# Table of crystals that contain niobium with computed formation energies

Here we have 13 crystals that contain niobium. Their formation energies were computed with r2SCAN+D3(BJ), using VASP. The mean atomic mass column is not a result of the calculations but follows from the formula. Not every crystal in this list is known to be makeable, and some exist only on paper. Calculations of this kind cannot settle that.

| crystal | mean atomic mass (u) | formation energy (eV/atom) |
|---|---|---|
| NbH5 (I4/m) | 16.3 | 0.56 |
| NbF4 (I4/mmm) | 33.8 | -3.18 |
| NbSnS4 (P3m1) | 56.6 | -0.87 |
| NbSbC2 (P6_3mc) | 59.7 | 0.62 |
| NbWMo2S8 (Imm2) | 60.4 | -1.08 |
| TaNbS4 (P-3m1) | 67.0 | -1.26 |
| TaNb3TeS7 (Cm) | 67.6 | -1.17 |
| NbAlAs2Br2 (P2/m) | 71.6 | -0.42 |
| NbSe2 (P6_3/mmc) | 83.6 | -0.99 |
| NbMoTeSe3 (P3m1) | 92.2 | -0.71 |
| TaNbTe2S2 (P3m1) | 98.9 | -0.84 |
| NbW3Se8 (Imm2) | 106.3 | -0.70 |
| Nb4Te7S (P3m1) | 108.1 | -0.58 |

For these crystals, the mean atomic mass does not follow the formation energy in any consistent way. For the formation energy, the extremes are NbSbC2 (0.62 eV/atom) and NbF4 (-3.18 eV/atom).